### Maximum gap near the Fermi level, maximum atomic spin moment, change in volume per atom and distance to the site's neighbours computed for sulfur-doped crystals

I calculated the maximum gap near the Fermi level, maximum atomic spin moment, change in volume per atom and distance to the site's neighbours of 8 sulfur-doped crystals with HSE06, using the unnamed plane-wave code, and the values are collected in the table below.

```
crystal       crystal structure                     defect  max. gap near the Fermi level (eV)  max. spin moment of an atom (μB)  change in volume (%)  mean distance to neighbours (Å)
BeSiN2                   Pna2_1  S-doped, cell of 64 atoms                               3.815                              0.10                 1.973                            2.084
LiH3C3N3ClO3                R3m  S-doped, cell of 56 atoms                               2.715                              0.52                 1.895                            2.097
CaV2O5                     Pmmn  S-doped, cell of 32 atoms                               2.680                              0.93                 3.107                            2.065
MgVO3                      Cmcm  S-doped, cell of 40 atoms                               3.330                              0.94                 2.045                            2.039
NiO                        R-3m  S-doped, cell of 28 atoms                               4.068                              1.70                 4.155                            2.238
Ba2LaRuO6                   R-3  S-doped, cell of 30 atoms                               1.797                              1.88                 3.513                            2.345
Mg2VO3                     Immm  S-doped, cell of 36 atoms                               3.171                              2.36                 4.494                            2.306
Ta2VO6                 P4_2/mnm  S-doped, cell of 36 atoms                               1.406                              2.39                 2.845                            2.317
```

S-doped Ta2VO6 comes out on top in maximum atomic spin moment at 2.39 μB, while S-doped BeSiN2 sits at the bottom with 0.10 μB. There is a loose tendency for crystals with a larger distance to the site's neighbours to have a larger maximum atomic spin moment too. One case that goes against this is S-doped BeSiN2 and S-doped MgVO3: S-doped BeSiN2 has the larger distance to the site's neighbours of the two (2.084 Å against 2.039 Å), yet its maximum atomic spin moment of 0.10 μB is smaller than the 0.94 μB of S-doped MgVO3.